We calculate the bulk modulus, formation energy and elastic constant C11 of 14 crystals that contain tantalum with SevenNet-l3i5, using SevenNet, and collect the results in the table below.

```
crystal	bulk modulus (GPa)	formation energy (eV/atom)	C11 (GPa)
TaIr3 (Cu3Au type)	336	-0.6872	465.9
Ta2NbCN2 (P3m1)	326	-0.7920	526.8
TaNbN2 (P-3m1)	322	-0.9563	525.8
Ta5VN6 (P-62m)	317	-1.1855	444.5
TaMoC2 (P-6m2)	280	-0.1365	471.4
HfTa3C2N2 (P3m1)	270	-0.6410	394.4
TaNbC (P3m1)	236	-0.5820	352.4
Ta2VWP4 (P3m1)	215	-0.8186	292.9
Ta2CuPt (P4/mmm)	189	-0.1946	205.5
TaSiC2 (P-4m2)	188	-0.0115	304.6
K3Ta2NbO9 (P-3m1)	181	-2.5909	319.5
Ca2TaAlO6 (P4/mmm)	176	-2.9919	376.1
Sr2TaRuO6 (P4/mmm)	172	-2.4326	314.9
Ta2AsP (P-6m2)	149	-0.7298	209.5
```

TaIr3 has the highest bulk modulus in the table (336 GPa), and Ta2AsP has the lowest bulk modulus (149 GPa). The bulk modulus and the elastic constant C11 tend to move together: where the bulk modulus is higher, the elastic constant C11 is usually higher too. A case that does not fit is the comparison of Ta2VWP4 (bulk modulus 215 GPa, elastic constant C11 292.9 GPa) with Ca2TaAlO6 (bulk modulus 176 GPa, elastic constant C11 376.1 GPa), where the higher bulk modulus is accompanied by a lower elastic constant C11. The 4 crystals that contain nitrogen have a mean bulk modulus of 309 GPa, and the others have one of 212 GPa.

These results say nothing about whether all the crystals can be made. Some of them have never left the page.